For 15 crystals that contain antimony, the formation energy and volume per atom are given in the following table. The values were obtained from calculations with PET-OMat-S+D3(BJ) in UPET.

| crystal | structure | formation energy (eV/atom) | volume per atom (Å³) |
|---|---|---|---|
| BaSbBr | Fdd2 | −1.08 | 38.153 |
| Al5Sb2P3 | I-4m2 | −0.31 | 23.461 |
| TaNbSb2 | Imm2 | −0.08 | 20.776 |
| BiSbTe2Se | C2/m | −0.25 | 30.751 |
| Bi5SbTe9 | Cm | −0.21 | 33.575 |
| BiSbTe2Se | Pm | −0.23 | 31.121 |
| RhSb2 | P2_1/c | −0.47 | 21.716 |
| AlB5SbN5 | Cm | −0.84 | 13.335 |
| In3SbP2 | P3m1 | −0.09 | 28.521 |
| GaIn3Sb4 | P-43m | −0.04 | 33.436 |
| BiSbTe2Se | P2/m | −0.25 | 30.720 |
| SnSb2Te2Se2 | R3m | −0.25 | 29.018 |
| LiSbSe2 | I4_1/amd | −0.67 | 21.958 |
| RhSb3 | Im-3 | −0.37 | 24.828 |
| Y4Sb2Te3 | P-43m | −0.68 | 39.055 |

From these values, no clear connection between volume per atom and formation energy can be drawn. The highest formation energy in the table is found for GaIn3Sb4 (−0.04 eV/atom), and the lowest formation energy for BaSbBr (−1.08 eV/atom).